## Crystals that contain selenium: effective electron mass, Young's modulus and effective hole mass

Effective electron mass, Young's modulus and effective hole mass were calculated for 7 crystals that contain selenium with GFN1-xTB in tblite and are collected below.

| crystal | electron mass (mₑ) | Young's modulus (GPa) | hole mass (mₑ) |
|---|---|---|---|
| WSeS (P6_3mc) | 0.6 | 97.4 | 0.697 |
| WMo3Se12 (P4) | 1.3 | 30.4 | 0.710 |
| W2SeS3 (P3m1) | 0.6 | 95.5 | 0.714 |
| W2Se3S (P-3m1) | 0.7 | 95.8 | 0.726 |
| W2Mo2SeS7 (Cm) | 0.8 | 79.2 | 0.769 |
| WSe2 (P6_3/mmc) | 0.6 | 96.7 | 0.770 |
| W2Mo2SeS7 (P3m1) | 0.9 | 77.2 | 0.796 |

In most rows a larger effective electron mass goes with a lower Young's modulus. W2Se3S and W2SeS3 go against the trend. Effective electron mass: 0.7 mₑ and 0.6 mₑ. Young's modulus: 95.8 GPa and 95.5 GPa, so the Young's modulus of W2Se3S is higher. Range of Young's modulus: from 30.4 GPa for WMo3Se12 to 97.4 GPa for WSeS. The 3 crystals that contain molybdenum average 62.3 GPa in Young's modulus. The others average 96.3 GPa.